**Computed values of minimum direct gaps, crystals of space group Pnma**

For 19 crystals of space group Pnma, we calculated the minimum direct gaps with HSE06@PBE, using GPAW 26.7.0. The results are collected in the following table. The atomic positions and cell shapes were relaxed with PBE first. Keep in mind that the mean atomic mass comes from the chemical formula, not from the calculations.

```
crystal  mean atomic mass (u)  minimum direct gap (eV)
Bi2Se3                  131.0                      1.5
LaF3                     49.0                     10.3
PbF2                     81.7                      5.8
BaH2                     46.4                      4.5
Sr2ZnS3                  56.1                      3.5
PbAs2S4                  69.3                      1.6
ZrO2                     41.1                      4.8
In2SiO5                  42.2                      3.8
SrI2                    113.8                      4.7
Al2SiO5                  20.3                      6.9
Ba2ZnS3                  72.7                      3.0
BaI2                    130.4                      4.4
YF3                      36.5                     10.0
SrF2                     41.9                      9.1
BaF2                     58.4                      8.9
AgSe                     93.4                      1.0
TlAgTe                  146.6                      1.2
KSn3P3                   69.7                      1.6
SrHfO3                   62.8                      6.0
```

In most cases, the crystal with the higher mean atomic mass has the smaller minimum direct gap. PbF2 and Sr2ZnS3 go against this tendency. With a mean atomic mass of 81.7 u, PbF2 is above Sr2ZnS3 (56.1 u), while the minimum direct gap of PbF2, 5.8 eV, is larger than that of Sr2ZnS3, 3.5 eV. Of all crystals here, AgSe comes out with the smallest minimum direct gap, 1.0 eV. At the other end is LaF3, with 10.3 eV.